The table lists the elastic constant C33, elastic constant C13 and volume per atom of 7 crystals that contain silicon, calculated with MACE-MPA-0 in MACE.

\begin{tabular}{lrrrr}
\hline
crystal & structure & C33 (GPa) & C13 (GPa) & volume per atom (Å³) \\
\hline
ZnSi2GeN4 & I-4 & 178 & 133.83 & 11.578 \\
ZrTaSiC & P4/mmm & 314 & 56.26 & 15.108 \\
ZrSiC2 & P3m1 & 241 & 109.05 & 13.430 \\
Li2ZnSi3 & P3m1 & 114 & 44.39 & 15.727 \\
Fe4Si3Ge & R3 & 319 & 91.36 & 11.227 \\
HfWSiC & R3m & 175 & 88.22 & 14.046 \\
TiCo6SiGe5 & P6mm & 400 & 115.49 & 12.939 \\
\hline
\end{tabular}

- Crystals with a larger volume per atom mostly have a lower elastic constant C13.
- TiCo6SiGe5 and Fe4Si3Ge run counter to this tendency. The volume per atom of TiCo6SiGe5 (12.939 Å³) exceeds that of Fe4Si3Ge (11.227 Å³), whereas the elastic constant C13 of TiCo6SiGe5 (115.49 GPa) is higher than that of Fe4Si3Ge (91.36 GPa).
- For the 3 entries that contain germanium, the mean volume per atom comes to 11.915 Å³. The other entries average 14.578 Å³.
- Li2ZnSi3 has the largest volume per atom in the table, 15.727 Å³, and Fe4Si3Ge has the smallest volume per atom, 11.227 Å³.